Computed transverse speed of sound, shear modulus, elastic constant C13 and volume per atom in a set of crystals of two elements

Calculations with PET-OMat-S in UPET 0.3.1 gave the transverse speed of sound, shear modulus, elastic constant C13 and volume per atom of 7 crystals of two elements, which are collected in the table.

```
crystal	structure	transverse speed of sound (km/s)	shear modulus (GPa)	C13 (GPa)	volume per atom (Å³)
Al3Co2	P-3m1	3.94	75	74.95	13.664
SiGe2	P3m1	3.42	49	25.46	22.576
RuW7	P-4m2	2.47	109	162.59	16.170
NiPt	P4/mmm	2.32	85	170.80	13.316
Co3Ag	P6_3/mmc	1.97	36	106.35	12.725
Mg3Bi2	P-3m1	1.48	12	23.96	28.659
Th2Cu	I4/mcm	1.25	18	50.20	25.700
```

As a tendency, the crystals whose elastic constant C13 is higher show a smaller volume per atom. Compared with Al3Co2, RuW7 has a higher elastic constant C13, 162.59 GPa against 74.95 GPa. Its volume per atom, however, is larger: 16.170 Å³ against 13.664 Å³. The volume per atom ranges from 12.725 Å³ for Co3Ag to 28.659 Å³ for Mg3Bi2.